**Crystals with the cubic Laves structure: calculated density and lattice parameter a**

The following table reports the density and lattice parameter a of 7 crystals with the cubic Laves structure. All values were computed at the r2SCAN level with VASP.

```
crystal  density (g/cm³)  a (Å)
BeCu2              6.376  6.570
ZrNi2              8.382  6.915
TiV2               5.574  7.093
HfZn2             10.656  7.278
NaAu2             11.446  7.851
HfCd2             10.790  7.919
HfHg2             15.003  8.007
```

In general, a larger lattice parameter a is accompanied by a higher density. An exception is TiV2: its lattice parameter a (7.093 Å) is larger than that of BeCu2 (6.570 Å), yet its density (5.574 g/cm³) is lower than that of BeCu2 (6.376 g/cm³). The lattice parameter a is largest for HfHg2 (8.007 Å) and smallest for BeCu2 (6.570 Å).